# Table of work function and surface energy for films that contain nickel

Listed here are the work function and surface energy of 20 films that contain nickel. All values were obtained from PBEsol calculations run in Quantum ESPRESSO 7.5.

```
crystal        crystal structure    film  work function (eV)  surface energy (J/m²)
TiNiO3(0001)                 R-3  18.1 Å               6.710                    1.5
NiAu3(111)            Cu3Au type  11.5 Å               5.311                    1.2
Ni2Mo(001)                  Immm  15.2 Å               5.215                    2.9
NiRuSi2(110)              P4/mmm   4.1 Å               5.038                    1.4
CoNiB2(010)                 Amm2   4.3 Å               4.942                    3.3
Ni4SiGe(100)              Pmn2_1   5.6 Å               4.915                    2.1
NiPdSi2(010)              P2_1/m   6.8 Å               4.775                    1.8
CoNiGe2(010)              Pmn2_1  15.8 Å               4.741                    2.5
Ni4W(110)                   I4/m   4.0 Å               4.699                    3.0
MnFeNiPd(110)               P4mm   3.8 Å               4.648                    2.1
NiCu2Sn(010)              P2_1/m   4.3 Å               4.631                    1.2
FeNiPd(010)                 Imm2   7.0 Å               4.628                    2.5
NiMo2(101)                I4/mcm   5.5 Å               4.626                    3.1
VNi2(100)                   Immm   3.7 Å               4.612                    3.0
NiSi2(110)              fluorite   3.8 Å               4.609                    1.5
TiNiGe(010)                 Pnma   7.4 Å               4.474                    2.5
CoNiSi(100)                 Pnma   7.4 Å               4.444                    2.6
BaNi2As2(101)             I4/mmm  11.6 Å               4.160                    0.8
HfNiSi(110)         half-Heusler  10.1 Å               4.090                    2.5
ZrNi(010)                   Cmcm   4.9 Å               3.533                    1.7
```

No consistent tendency linking work function to surface energy can be made out from these data. Similar work function does not mean similar surface energy here: NiCu2Sn(010) and FeNiPd(010) are at 4.631 eV and 4.628 eV in work function, but at 1.2 J/m² and 2.5 J/m² in surface energy.